Point defects in crystals that contain titanium and their outward shift of the neighbours, defect formation energy and maximum shift of a host atom

This table gives calculated outward shift of the neighbours, defect formation energy and maximum shift of a host atom for 10 point defects in crystals that contain titanium. All values come from SevenNet-l3i5 calculations that we run in SevenNet.

```
crystal   crystal structure                                                                        defect  mean outward shift of neighbours (Å)  defect formation energy (eV)  max. shift of a host atom (Å)
TiAl2                  Cmmm                             Ti-on-Al antisite (site 1 of 3), cell of 36 atoms                                -0.010                        -0.493                          0.034
Hf2TiCN2             I4/mmm                                             C-on-N antisite, cell of 30 atoms                                -0.023                         1.646                          0.068
ZrTiSi4                P2/c                    Si vacancy (next to 5 Si, 1 Ti and 4 Zr), cell of 35 atoms                                 0.009                         1.648                          0.086
TiAlIrRu               Cmm2  Ir-on-Ti antisite, +3.6% biaxial strain in the (110) plane, cell of 32 atoms                                -0.009                         1.664                          0.071
ZrTiH2                 Pmmm                                                  Zr vacancy, cell of 31 atoms                                -0.044                         1.976                          0.129
ZrTiN2               P4/mmm                                                  Ti vacancy, cell of 31 atoms                                 0.136                         2.817                          0.163
TiTaSi4                F222                                                  Ta vacancy, cell of 35 atoms                                -0.079                         3.024                          0.202
HfTi3O8                Cmmm                                     O vacancy (site 3 of 3), cell of 23 atoms                                 0.312                         4.433                          0.391
ZrTi3O8                  Pm                                     O vacancy (site 8 of 8), cell of 23 atoms                                -0.010                         5.785                          0.243
Ti3PbO8                Cmmm                                    Ti vacancy (site 1 of 2), cell of 23 atoms                                 0.197                        14.127                          0.373
```

Most crystals follow one pattern here: the larger the maximum shift of a host atom, the higher the defect formation energy. Compared with the Ir-on-Ti antisite in TiAlIrRu, the Si vacancy in ZrTiSi4 goes against the trend. It has a larger maximum shift of a host atom, 0.086 Å instead of 0.071 Å, and still its defect formation energy of 1.648 eV is lower than the 1.664 eV of the Ir-on-Ti antisite in TiAlIrRu. At 14.127 eV, the defect formation energy of the Ti vacancy in Ti3PbO8 is the highest defect formation energy in the table. The lowest defect formation energy belongs to the Ti-on-Al antisite in TiAl2, with -0.493 eV. If we split the table, the 3 crystals that contain oxygen reach a mean defect formation energy of 8.115 eV, and the rest reach 1.755 eV. All defects here are neutral. Their energies refer to atoms exchanged with the pure elements.